## Computed net spin moment per atom, mean nearest-neighbour distance and surface energy across films with (001) faces

In the following table, 6 films with (001) faces are compared by their net spin moment per atom, mean nearest-neighbour distance and surface energy, each value calculated with PBE in Quantum ESPRESSO 7.5.

| crystal | crystal structure | film | net moment per atom (μB) | mean nearest-neighbour distance (Å) | surface energy (J/m²) |
|---|---|---|---|---|---|
| Co(001) | fcc | 14.1 Å | 1.75 | 2.4637 | 2.54 |
| Fe3Ni2(001) | Immm | 13.3 Å | 1.88 | 2.4517 | 2.19 |
| Mg2MnB6(001) | C2/m | 6.2 Å | 0.25 | 1.8828 | 1.79 |
| MnO2(001) | rutile | 5.8 Å | 1.00 | 1.7851 | 1.41 |
| Zr3VO8(001) | Immm | 10.2 Å | 0.08 | 1.9802 | 0.53 |
| CrTe(001) | rock salt | 17.2 Å | 2.00 | 2.8251 | 0.31 |

Where the mean nearest-neighbour distance is larger, the net spin moment per atom is mostly larger too. Against this trend, Zr3VO8(001) has a larger mean nearest-neighbour distance than MnO2(001) (1.9802 Å and 1.7851 Å), but a net spin moment per atom that is smaller, 0.08 μB as opposed to 1.00 μB. With 2.8251 Å, CrTe(001) shows the largest mean nearest-neighbour distance of the set, whereas MnO2(001), at 1.7851 Å, shows the smallest mean nearest-neighbour distance.